**Crystals that contain boron: shear modulus and Poisson's ratio**

For 8 crystals that contain boron, the shear modulus and Poisson's ratio were computed at the SevenNet-l3i5 level with SevenNet. The results are collected in the table.

| crystal | structure | shear modulus (GPa) | Poisson's ratio |
|---|---|---|---|
| YCo2Ni2B | C222 | 54.31 | 0.349 |
| Ba3Mg2ZnB3O9F3 | R3 | 30.22 | 0.331 |
| La4B2NO4 | Cm | 46.04 | 0.322 |
| AlB2Sb3 | Imm2 | 34.53 | 0.270 |
| Nb2BC | R-3m | 157.75 | 0.269 |
| Fe3NiB4 | Imm2 | 84.37 | 0.266 |
| B3AsP2 | Cmc2_1 | 83.50 | 0.262 |
| B6PN5 | Cm | 196.79 | 0.237 |

Among the crystals listed, B6PN5 has the highest shear modulus, at 196.79 GPa, and Ba3Mg2ZnB3O9F3 the lowest, at 30.22 GPa. The Poisson's ratio is mostly lower where the shear modulus is higher. This tendency is not followed by YCo2Ni2B and AlB2Sb3. Although YCo2Ni2B has the higher shear modulus (54.31 GPa against 34.53 GPa), its Poisson's ratio is higher (0.349 against 0.270). Also inconsistent with the tendency are the values for Nb2BC and B3AsP2. The Poisson's ratio of Nb2BC is higher (0.269 against 0.262), even though Nb2BC has the higher shear modulus (157.75 GPa against 83.50 GPa).